## Table of formation energy and net spin moment per atom: crystals of space group Pmm2 that contain oxygen

I ran r2SCAN calculations in VASP for 6 crystals of space group Pmm2 that contain oxygen and collected their formation energy and net spin moment per atom in the table below. Mean atomic mass is taken from the formula and is not an output of the runs.

| crystal | formation energy (eV/atom) | mean atomic mass (u) | net moment per atom (μB) |
|---|---|---|---|
| Hf2TiVO8 | -3.41 | 48.65 | 0.08 |
| Cr2TlBiO6 | -1.64 | 61.33 | 0.40 |
| Hf2TiMoO8 | -3.21 | 52.40 | 0.17 |
| TiWSi2O8 | -2.67 | 34.66 | 0.01 |
| TaFePb2O6 | -2.05 | 74.72 | 0.50 |
| HfTi2VO8 | -3.17 | 37.76 | 0.08 |

Sorting by mean atomic mass roughly sorts by net spin moment per atom too, since higher mean atomic masses tend to come with larger net spin moments per atom. The 3 crystals that contain hafnium have a mean net spin moment per atom of 0.11 μB, the others one of 0.30 μB. The net spin moment per atom ranges from 0.01 μB for TiWSi2O8 to 0.50 μB for TaFePb2O6.